We calculated the band gap and volume per atom of 15 crystals of space group Pmc2_1. The method was HSE06, and the runs were done in VASP. The mean atomic mass needs no calculation of this kind. You can read it off the formula.

| crystal | band gap (eV) | mean atomic mass (u) | volume per atom (Å³) |
|---|---|---|---|
| Cs2Pb2I3Br3 | 3.4 | 130.06 | 43.969 |
| ZnCdTe2 | 1.8 | 108.25 | 32.023 |
| MgCdTe2 | 2.4 | 97.98 | 34.506 |
| MgZnTe2 | 2.5 | 86.22 | 31.361 |
| ZnBeTe2 | 2.4 | 82.40 | 25.481 |
| Ga2SbP | 0.9 | 73.05 | 24.295 |
| MgZnSe2 | 2.9 | 61.91 | 24.727 |
| ZnBeSe2 | 3.4 | 58.08 | 19.917 |
| AlCdNO | 1.9 | 42.35 | 12.782 |
| MgZnS2 | 3.9 | 38.45 | 21.296 |
| ZnBeS2 | 4.4 | 34.63 | 16.949 |
| ZnAlNO | 3.4 | 30.59 | 11.085 |
| MgZnO2 | 3.8 | 30.42 | 11.912 |
| AlCoNO | 3.0 | 28.98 | 11.030 |
| MgAlNO | 4.2 | 20.32 | 11.072 |

Cs2Pb2I3Br3 has the largest volume per atom here, 43.969 Å³. AlCoNO has the smallest, 11.030 Å³. Put the mean atomic mass next to the volume per atom. Where the mean atomic mass is higher, the volume per atom is mostly larger as well. ZnCdTe2 and MgCdTe2 break the pattern. The mean atomic mass of ZnCdTe2 is higher: 108.25 u against 97.98 u. But its volume per atom is smaller: 32.023 Å³ against 34.506 Å³. 5 of the crystals contain oxygen. Their average volume per atom comes to 11.576 Å³. The other crystals average 27.452 Å³. Calculations like these do not tell us whether all of these crystals can be made. Some of them exist only on paper.